**Crystals that contain nickel, calculated c-axis phonon-limited resistivity at 300 K, electron–phonon coupling constant and formation energy**

This table covers 9 crystals that contain nickel. Listed are c-axis phonon-limited resistivity at 300 K, electron–phonon coupling constant and formation energy, calculated at the PBEsol level with the unnamed plane-wave code.

\begin{tabular}{lrrrr}
\hline
crystal & structure & c-axis phonon-limited resistivity at 300 K (μΩ cm) & electron–phonon coupling λ & formation energy (eV/atom) \\
\hline
TiAlNiRu & P4mm & 44.50 & 0.25 & -0.67 \\
Ni3Sn2S2 & R-3m & 80.20 & 0.40 & -0.46 \\
Ni2Si & P-62m & 9.97 & 0.20 & -0.62 \\
Ga3Ni2 & P-3m1 & 9.24 & 0.18 & -0.46 \\
Al3NiRu2 & P-3m1 & 4.20 & 0.09 & -0.71 \\
NiCu & R-3m & 3.44 & 0.10 & 0.01 \\
NiCu3 & P6\_3/mmc & 3.09 & 0.11 & 0.02 \\
AlNiRh & P3m1 & 17.80 & 0.21 & -0.36 \\
AlNi5As & P4/mmm & 8.58 & 0.07 & -0.40 \\
\hline
\end{tabular}

- Crystals with a larger electron–phonon coupling constant mostly have a higher c-axis phonon-limited resistivity at 300 K as well.
- Compare NiCu3 and AlNi5As: NiCu3 has the larger electron–phonon coupling constant (0.11, 0.07), yet its c-axis phonon-limited resistivity at 300 K of 3.09 μΩ cm is lower than that of AlNi5As, 8.58 μΩ cm.
- At the top of the c-axis phonon-limited resistivity at 300 K range is Ni3Sn2S2 with 80.20 μΩ cm. At the bottom is NiCu3 with 3.09 μΩ cm.